Table of Debye temperature and mean nearest-neighbour distance for crystals that contain silicon

I used SevenNet with SevenNet-0 to calculate the Debye temperature and mean nearest-neighbour distance of 20 crystals that contain silicon. The table collects the results. Unlike the other columns, the mean atomic mass comes from the formula, not from the calculations.

```json
[
  {"crystal": "SiC (P6_3mc)", "mean atomic mass (u)": 20.0, "elastic Debye temperature (K)": 938, "mean nearest-neighbour distance (Å)": 1.894},
  {"crystal": "Si2GeSnO8 (Pm)", "mean atomic mass (u)": 31.3, "elastic Debye temperature (K)": 769, "mean nearest-neighbour distance (Å)": 1.851},
  {"crystal": "Si3GeN4O2 (P1)", "mean atomic mass (u)": 24.5, "elastic Debye temperature (K)": 699, "mean nearest-neighbour distance (Å)": 1.691},
  {"crystal": "SiCO4 (P2_1)", "mean atomic mass (u)": 17.3, "elastic Debye temperature (K)": 598, "mean nearest-neighbour distance (Å)": 1.427},
  {"crystal": "Lu3Si5N9O (Pbcm)", "mean atomic mass (u)": 44.9, "elastic Debye temperature (K)": 581, "mean nearest-neighbour distance (Å)": 1.812},
  {"crystal": "YTaSi2O8 (I-4)", "mean atomic mass (u)": 37.8, "elastic Debye temperature (K)": 564, "mean nearest-neighbour distance (Å)": 1.748},
  {"crystal": "CdSiCS (P3m1)", "mean atomic mass (u)": 46.1, "elastic Debye temperature (K)": 430, "mean nearest-neighbour distance (Å)": 2.090},
  {"crystal": "HfTiMo2Si8 (P2)", "mean atomic mass (u)": 53.6, "elastic Debye temperature (K)": 403, "mean nearest-neighbour distance (Å)": 2.565},
  {"crystal": "Cu4SiGeO8 (I-4m2)", "mean atomic mass (u)": 34.5, "elastic Debye temperature (K)": 393, "mean nearest-neighbour distance (Å)": 1.785},
  {"crystal": "Co3IrSi3Ge (Pm)", "mean atomic mass (u)": 65.7, "elastic Debye temperature (K)": 384, "mean nearest-neighbour distance (Å)": 2.332},
  {"crystal": "ZrTaSi4 (C2/m)", "mean atomic mass (u)": 64.1, "elastic Debye temperature (K)": 356, "mean nearest-neighbour distance (Å)": 2.544},
  {"crystal": "Co5Ni3Si3Ge5 (Pm)", "mean atomic mass (u)": 57.4, "elastic Debye temperature (K)": 352, "mean nearest-neighbour distance (Å)": 2.338},
  {"crystal": "CoNiRu2Si4 (Cmmm)", "mean atomic mass (u)": 54.0, "elastic Debye temperature (K)": 300, "mean nearest-neighbour distance (Å)": 2.485},
  {"crystal": "CoNiPt2Si4 (Pm)", "mean atomic mass (u)": 77.5, "elastic Debye temperature (K)": 297, "mean nearest-neighbour distance (Å)": 2.338},
  {"crystal": "CaNi4Si2Pb (P-6m2)", "mean atomic mass (u)": 67.3, "elastic Debye temperature (K)": 268, "mean nearest-neighbour distance (Å)": 2.479},
  {"crystal": "Ti2TaPd3SiGe2 (Pm)", "mean atomic mass (u)": 85.5, "elastic Debye temperature (K)": 244, "mean nearest-neighbour distance (Å)": 2.536},
  {"crystal": "CoSiGe (half-Heusler)", "mean atomic mass (u)": 53.2, "elastic Debye temperature (K)": 234, "mean nearest-neighbour distance (Å)": 2.380},
  {"crystal": "CoSi2 (fluorite)", "mean atomic mass (u)": 38.4, "elastic Debye temperature (K)": 232, "mean nearest-neighbour distance (Å)": 2.322},
  {"crystal": "CoNiRuSi6 (I4mm)", "mean atomic mass (u)": 43.0, "elastic Debye temperature (K)": 230, "mean nearest-neighbour distance (Å)": 2.351},
  {"crystal": "Ni2Pt2SiGe3 (Pm)", "mean atomic mass (u)": 94.2, "elastic Debye temperature (K)": 197, "mean nearest-neighbour distance (Å)": 2.420}
]
```

As a rule, the mean atomic mass falls as the Debye temperature rises in this table, though not in every case. One deviation concerns Co3IrSi3Ge and CoSi2: with 384 K against 232 K, Co3IrSi3Ge has the higher Debye temperature, yet its mean atomic mass, 65.7 u, is higher than the 38.4 u of CoSi2. The 3 crystals that contain carbon have a mean Debye temperature of 655 K, the others one of 383 K. In this table the highest Debye temperature belongs to SiC, with 938 K, and the lowest Debye temperature to Ni2Pt2SiGe3, with 197 K.